### Worked example: band gap and effective hole mass of crystals that contain arsenic

In this exercise we look at 7 crystals that contain arsenic. For each one, the band gap and effective hole mass were calculated with r2SCAN, using VASP. Before these calculations, the crystal structures had been relaxed with rev-vdW-DF2.

\begin{tabular}{lrr}
\hline
crystal & band gap (eV) & hole mass (mₑ) \\
\hline
ScInAsCl (R3m) & 1.520 & 1.219 \\
AlInAsCl (R3m) & 1.390 & 0.775 \\
HgAsI2N (Amm2) & 1.360 & 0.769 \\
AsS (C2/c) & 1.638 & 0.704 \\
GaInAsCl (R3m) & 1.139 & 0.294 \\
Ga2B2AsN3 (P-6m2) & 0.891 & 0.214 \\
Al2B2AsN3 (P-6m2) & 0.819 & 0.183 \\
\hline
\end{tabular}

The largest band gap in the table belongs to AsS (1.638 eV). The smallest belongs to Al2B2AsN3 (0.819 eV). Now compare band gap with effective hole mass. On the whole, the crystals with a larger band gap are also the ones whose effective hole mass is larger. An exception appears with AsS and AlInAsCl. Although AsS has the larger band gap (1.638 eV against 1.390 eV), its effective hole mass of 0.704 mₑ is smaller than the 0.775 mₑ of AlInAsCl.